# Calculated values of band gaps for crystals that contain aluminium

Calculations with B3PW91 in PySCF yield the band gaps for 9 crystals that contain aluminium. These values make up the table. Before these calculations, the structures were relaxed with PBEsol. The formula alone fixes the mean atomic mass listed in the table.

| crystal | band gap (eV) | mean atomic mass (u) |
|---|---|---|
| AlGa3As3P (Pm) | 2.083 | 61.49 |
| Al2SbP (P-4m2) | 1.712 | 51.67 |
| AlB3P4 (P-43m) | 2.258 | 22.91 |
| Al2InAs3 (P3m1) | 2.020 | 65.59 |
| AlInP2 (P-4m2) | 2.777 | 50.94 |
| Al4Sb3As (P-43m) | 1.866 | 68.52 |
| Al3AsP2 (I-4m2) | 2.676 | 36.30 |
| AlInBi2 (P-4m2) | 0.000 | 139.94 |
| Al3AsP2 (P3m1) | 2.528 | 36.30 |

Of all crystals in the table, AlInP2 has the largest band gap, at 2.777 eV. The smallest band gap belongs to AlInBi2, at 0.000 eV. Crystals with a larger band gap tend to have a lower mean atomic mass. The tendency does not hold for AlInP2 and AlB3P4. Although the band gap is larger for AlInP2, at 2.777 eV compared with 2.258 eV, its mean atomic mass of 50.94 u is higher than the 22.91 u of AlB3P4. Of the crystals in the table, 6 contain phosphorus. Their band gap averages 2.339 eV, against 1.295 eV for the others.